This table contains calculated work function and density of states near the Fermi level for 13 films with (001) faces. Method: PBE. Code: GPAW 26.7.0. Crystal structures were relaxed beforehand with PBEsol.

| crystal | crystal structure | film | work function (eV) | DOS within 0.2 eV of the Fermi level (states/eV per atom) |
|---|---|---|---|---|
| Au(001) | fcc | 22.4 Å | 4.7 | 0.2 |
| W2MoSi6(001) | Fmmm | 20.4 Å | 4.3 | 0.3 |
| WSi2(001) | I4/mmm | 15.6 Å | 4.5 | 0.4 |
| NbC(001) | rock salt | 17.8 Å | 3.7 | 0.4 |
| PtSi(001) | Pnma | 8.9 Å | 4.8 | 0.4 |
| GaIn2(001) | I4/mmm | 18.9 Å | 3.9 | 0.4 |
| TiSi2(001) | – | 7 Å, Si at the surface | 4.4 | 0.5 |
| Ba2BiSb2(001) | Immm | 15.0 Å | 1.5 | 0.5 |
| MnAl2FeSn2(001) | P-4m2 | 17.9 Å | 4.4 | 0.6 |
| ScS(001) | rock salt | 10.3 Å | 2.8 | 0.6 |
| TiAl2(001) | Cmcm | 5.6 Å | 4.1 | 0.8 |
| IrO2(001) | Pa-3 | 12.2 Å | 5.5 | 0.8 |
| Ir(001) | – | 10 Å, Ir at the surface | 5.5 | 1.0 |

No clear relation between density of states near the Fermi level and work function appears in this table.